### Results for crystals that contain copper: density of states near the Fermi level and Fermi velocity

Calculations with LDA in FLEUR yield the density of states near the Fermi level and Fermi velocity of 18 crystals that contain copper, which the table collects. All structures used here had first been relaxed with PBEsol. The mean atomic mass is not a result of the calculations but follows directly from the formula.

```
crystal,DOS within 0.2 eV of the Fermi level (states/eV per atom),mean atomic mass (u),mean Fermi velocity (×10⁵ m/s)
CuRh (WC type),1.448,83.23,2.724
CrInCuRu (P4mm),1.263,82.86,2.021
CuRu3 (P4/mmm),1.226,91.69,3.968
Cu2PtW (P4/mmm),1.195,126.50,2.794
NiCuIrRu (P4mm),0.866,103.88,3.386
CuPtIrRu (P4mm),0.662,137.98,4.886
LaCu2 (P6/mmm),0.617,88.67,5.337
YCu (CsCl type),0.585,76.23,5.827
NiCu2 (Immm),0.563,61.93,4.699
TiCuAg2 (P3m1),0.555,81.79,4.537
NiCu2Ag (R3m),0.538,73.41,5.409
Cu3Pt (Cu3Au type),0.464,96.43,5.152
AlNiCu (Pmmm),0.422,49.74,6.333
CuAuSb2 (P-3m1),0.421,126.01,8.146
Cu2Pt (Immm),0.417,107.39,6.386
Al3Cu (P4/mmm),0.294,36.12,11.182
InCuAu2 (P3m1),0.277,143.08,8.710
AlCu3 (Fm-3m),0.267,54.41,11.786
```

The highest Fermi velocity in the table belongs to AlCu3, the lowest Fermi velocity to CrInCuRu. A higher Fermi velocity is, for the most part, accompanied by a lower density of states near the Fermi level. The tendency does not hold for LaCu2 and TiCuAg2. Although LaCu2 has a higher Fermi velocity (5.337 ×10⁵ m/s, compared with 4.537 ×10⁵ m/s), its density of states near the Fermi level is higher: 0.617 states/eV per atom against 0.555 states/eV per atom. The 3 crystals that contain aluminium have a mean Fermi velocity of 9.767 ×10⁵ m/s, the others one of 4.932 ×10⁵ m/s.